# Elastic constant C33 and volume per atom of crystals of space group P4/mmm that contain gold

The 13 crystals of space group P4/mmm that contain gold in the table below were treated with PBE in VASP 6.6.1, and their calculated elastic constant C33 and volume per atom are listed. It should be borne in mind that the mean atomic mass is determined by the formula and not by the calculations.

```
crystal  C33 (GPa)  volume per atom (Å³)  mean atomic mass (u)
CsRbAu2         20                  39.3                 153.1
AuPt           216                  16.7                 196.0
AgAuO          190                  16.5                 106.9
NiAu2Pd        166                  15.5                 139.8
CsKAu2          17                  36.6                 141.5
AgAu           137                  17.8                 152.4
NiAu           161                  14.4                 127.8
In3Au           45                  24.7                 135.4
CuAu           155                  15.0                 130.3
La2ZnAu         70                  26.9                 135.0
LaAu3           94                  22.9                 182.5
AuPd           184                  16.5                 151.7
KNaAu2          43                  26.9                 114.0
```

Values of the elastic constant C33 range from 17 GPa for CsKAu2 to 216 GPa for AuPt. The volume per atom broadly decreases as the elastic constant C33 increases across the table. This tendency is not without exceptions. AuPt has a higher elastic constant C33 than NiAu (216 GPa against 161 GPa), yet its volume per atom is larger (16.7 Å³ against 14.4 Å³). AgAuO and CuAu likewise run against the trend, since AgAuO has the higher elastic constant C33 (190 GPa against 155 GPa) but a larger volume per atom (16.5 Å³ against 15.0 Å³).